# Effective electron mass, shear modulus and Debye temperature of crystals that contain yttrium

This section reports calculated effective electron mass, shear modulus and Debye temperature for 7 crystals that contain yttrium. All values come from r2SCAN calculations carried out in the unnamed plane-wave code.

| crystal | structure | electron mass (mₑ) | shear modulus (GPa) | elastic Debye temperature (K) |
|---|---|---|---|---|
| YSc2N3 | P-3m1 | 0.22 | 147.4 | 776.9 |
| LaYAl2O6 | P4/mmm | 0.52 | 146.4 | 744.0 |
| Y2Sc5InN8 | P4/mmm | 0.28 | 138.5 | 729.3 |
| YSc2InN4 | I4/mmm | 0.36 | 125.7 | 661.9 |
| GdYSc2O6 | Pmn2_1 | 2.68 | 89.0 | 562.2 |
| YGa2N3 | P-3m1 | 0.34 | 85.5 | 531.8 |
| Y2Se3 | Immm | 0.44 | 26.4 | 254.5 |

Ranked by Debye temperature, the crystals fall in exactly the same order as when ranked by shear modulus, with no exceptions. Of the crystals listed, YSc2N3 has the highest Debye temperature, at 776.9 K, and Y2Se3 the lowest Debye temperature, at 254.5 K. Among the crystals that contain scandium, 4 in all, the mean Debye temperature comes to 682.6 K, whereas the other entries give a mean of 510.1 K.